### Point defects in crystals that contain lanthanum: maximum gap near the Fermi level and substitution energy

This entry collects calculated values of the maximum gap near the Fermi level and substitution energy for 9 point defects in crystals that contain lanthanum. All calculations were carried out in Quantum ESPRESSO at the PBE level.

| crystal | crystal structure | defect | max. gap near the Fermi level (eV) | substitution energy (eV) |
|---|---|---|---|---|
| LaFe2BiO6 | R3 | Co-doped, cell of 30 atoms | 0.3 | 1.30 |
| LaZnPO | P4/nmm | Bi-doped, −2.4% biaxial strain in the (001) plane, cell of 32 atoms | 0.4 | 3.94 |
| LaCrO3 | R-3c | Ni-doped, cell of 30 atoms | 0.8 | 3.19 |
| LaTaO4 | Cmc2_1 | N-doped, cell of 24 atoms | 2.1 | 5.58 |
| La2SeO2 | P-3m1 | S-doped, cell of 30 atoms | 2.4 | -0.26 |
| La2O3 | P-3m1 | N-doped, cell of 30 atoms | 2.4 | 5.22 |
| La2AlGaO6 | R-3 | Hg-doped, cell of 40 atoms | 3.4 | 6.56 |
| La2Zr2O7 | Fd-3m | N-doped, cell of 44 atoms | 3.7 | 5.96 |
| LaYAl2O6 | R32 | Lu-doped, cell of 40 atoms | 4.7 | 0.10 |

For this set of crystals, knowing the maximum gap near the Fermi level gives little indication of the substitution energy. The defects are neutral, and their energies refer to atoms exchanged with the pure elements.